We calculated the formation energy and mean nearest-neighbour distance of 15 crystals of three elements with PBE, using Quantum ESPRESSO. The results are listed below.

| crystal | formation energy (eV/atom) | mean nearest-neighbour distance (Å) |
|---|---|---|
| MnFe2Ni (Pmmm) | 0.052 | 2.4753 |
| La2CoNi (R3m) | -0.179 | 2.6664 |
| LiCuPd (Imma) | -0.227 | 2.6271 |
| Ga5Sb2As3 (R3m) | -0.241 | 2.5284 |
| Co2SiGe (P2_1) | -0.348 | 2.3385 |
| TiGeSe4 (Cmmm) | -0.451 | 2.5401 |
| Al5Ni3Cu2 (P4/mmm) | -0.477 | 2.5157 |
| NbMo5N6 (P-3m1) | -0.517 | 2.1822 |
| Ta4VC5 (I4/mmm) | -0.602 | 2.1685 |
| LiRuP (P-62m) | -0.631 | 2.3903 |
| PdPtSi (P-62m) | -0.709 | 2.4578 |
| W2MoO9 (P-3m1) | -2.025 | 1.9116 |
| Ca2SnO4 (Pbam) | -2.476 | 2.1802 |
| SrCaO2 (P4/mmm) | -2.797 | 2.5138 |
| ScNbO4 (C2/c) | -3.047 | 1.9371 |

- La2CoNi has the largest mean nearest-neighbour distance in the table, 2.6664 Å, and W2MoO9 has the smallest mean nearest-neighbour distance, 1.9116 Å.
- Compared pair by pair, the crystal whose mean nearest-neighbour distance is larger usually has the higher formation energy too.
- SrCaO2 and NbMo5N6 go against this tendency. SrCaO2 has the larger mean nearest-neighbour distance (2.5138 Å against 2.1822 Å), yet its formation energy is lower: -2.797 eV/atom against -0.517 eV/atom.
- Ga5Sb2As3 and SrCaO2 have nearly the same mean nearest-neighbour distance, 2.5284 Å and 2.5138 Å, but clearly different formation energies: -0.241 eV/atom and -2.797 eV/atom.